**Work function and density of states near the Fermi level for a set of films with (10-10) faces**

The work function and density of states near the Fermi level in the following table were computed in SIESTA with WC, for 6 films with (10-10) faces. I should mention that the geometries were relaxed with LDA before these calculations were done.

```
crystal	crystal structure	film	work function (eV)	DOS within 0.2 eV of the Fermi level (states/eV per atom)
CuSn(10-10)	NiAs type	3.5 Å	4.196	0.476
CoRe3(10-10)	–	9 Å, Re at the surface	4.553	0.855
Ti4Al(10-10)	–	13 Å, Al at the surface	4.423	0.974
CoRe2Mo(10-10)	–	9 Å, Mo at the surface	4.004	1.162
Ti(10-10)	–	13 Å, Ti at the surface	3.017	1.246
Ti4Ta(10-10)	–	13 Å, Ta at the surface	3.817	1.333
```

Of all the crystals here, CoRe3(10-10) has the largest work function (4.553 eV), while Ti(10-10) has the smallest (3.017 eV). There is a general tendency for the density of states near the Fermi level to fall as the work function rises, though not in every case. CoRe3(10-10) and CuSn(10-10) go against this. The work function of CoRe3(10-10) is larger (4.553 eV against 4.196 eV), but its density of states near the Fermi level is higher than that of CuSn(10-10) (0.855 states/eV per atom against 0.476 states/eV per atom). Taking the 3 crystals that contain titanium on their own, their work function averages 3.752 eV, against 4.251 eV for the rest.